Crystals of space group Pmmm that contain tin, calculated lattice parameter b and lattice parameter a

We ran HISS calculations in the unnamed plane-wave code for 7 crystals of space group Pmmm that contain tin. The table shows the resulting lattice parameter b and lattice parameter a. The mean atomic mass is not a calculated result. It follows from the formula.

```
crystal         b (Å)  mean atomic mass (u)  a (Å)
Co2Cu2AgAuSn2  4.2855                 98.40   3.89
NiAgPd4Sn2     4.0466                103.71   3.85
NiCuPd4Sn2     4.0370                 98.17   3.85
NiAuPd4Sn2     4.0087                114.85   3.88
CoNiPd4Sn2     3.9397                 97.59   3.88
CoCuAgSn       3.9293                 87.26   3.47
CoCuAuSn       3.8582                109.54   3.66
```

Where the lattice parameter a is larger, the lattice parameter b is usually larger too. An example against the trend: NiAuPd4Sn2 has a lattice parameter a of 3.88 Å, NiAgPd4Sn2 one of 3.85 Å. The lattice parameter b of NiAuPd4Sn2 is 4.0087 Å, which is smaller than 4.0466 Å for NiAgPd4Sn2. CoNiPd4Sn2 and NiCuPd4Sn2 are another exception. CoNiPd4Sn2 has the larger lattice parameter a, with 3.88 Å against 3.85 Å. Yet its lattice parameter b is smaller, with 3.9397 Å against 4.0370 Å. The mean lattice parameter b is 4.0871 Å for the 3 crystals that contain silver. It is 3.9609 Å for all other entries. These results say nothing about whether each crystal can actually be made. Some are known only from calculations.